Below are 18 films that contain aluminium. For each one, GPAW 26.7.0 calculations at the PBEsol level give the mean nearest-neighbour distance and density of states near the Fermi level shown.

```
crystal          crystal structure                     film  mean nearest-neighbour distance (Å)  DOS within 0.2 eV of the Fermi level (states/eV per atom)
AlPt4Si3(100)                    –  11 Å, Al at the surface                               2.4136                                                      0.447
AlCo(110)                CsCl type                    6.0 Å                               2.4210                                                      0.892
AlCoRh(11-20)                 P3m1                    6.7 Å                               2.4303                                                      1.088
Al2Cu3(001)                      –   8 Å, Al at the surface                               2.4715                                                      0.343
Mn2AlW(110)                Heusler                    6.2 Å                               2.4930                                                      0.856
MnAlGe(001)                      –  12 Å, Al at the surface                               2.5564                                                      0.517
Al3Rh(110)                  P4/mmm                    4.0 Å                               2.5828                                                      0.576
AlAuTe2(11-20)                 R3m                    6.7 Å                               2.6069                                                      0.285
TaAlGa2(100)                 I-4m2                    7.6 Å                               2.6721                                                      0.494
TaAl2Pt(010)                Pmc2_1                   17.0 Å                               2.6731                                                      0.662
Ta5Al6Ga9(100)                   –  10 Å, Al at the surface                               2.6748                                                      0.407
Al2Cu(001)                    Immm                    4.1 Å                               2.7010                                                      0.393
TiAl2(010)                    Cmmm                   18.1 Å                               2.7119                                                      0.459
ZnAl2(001)                    Immm                    8.5 Å                               2.7231                                                      0.361
Zn2Al10Cd3(100)                  –   7 Å, Zn at the surface                               2.7292                                                      0.414
Al3In2(110)                      –   7 Å, In at the surface                               2.8169                                                      0.499
Zr2Al(11-20)              P6_3/mmc                    4.9 Å                               2.8690                                                      1.614
Sc3Al(111)              Cu3Au type                   10.1 Å                               3.0113                                                      1.541
```

This set of crystals shows no clear link between mean nearest-neighbour distance and density of states near the Fermi level.